# Computed bulk modulus and formation energy for crystals that contain niobium

This brief covers 8 crystals that contain niobium. Their bulk modulus and formation energy, as listed in the table, were calculated with PET-MAD-S 1.6+D3(BJ) in UPET.

```
crystal            bulk modulus (GPa)  formation energy (eV/atom)
TaNbP2 (Pc)                       173                     -1.1039
TaNbP2 (P1)                       173                     -1.1072
TaNbP2 (C2)                       172                     -1.1080
TaNbP2 (Cc)                       172                     -1.1052
Ta2Nb4AsP5 (Imm2)                 170                     -1.0582
Cs2TaNbS6 (Fm-3m)                  83                     -1.2839
NbInF8 (Amm2)                      46                     -3.0868
Nb2Br5Cl3 (Cm)                     17                     -1.3823
```

Crystals with a higher bulk modulus tend to have a higher formation energy as well. TaNbP2 (P1) and Ta2Nb4AsP5 run against this tendency. The bulk modulus of TaNbP2 (P1) is higher (173 GPa against 170 GPa), yet its formation energy is lower (-1.1072 eV/atom against -1.0582 eV/atom).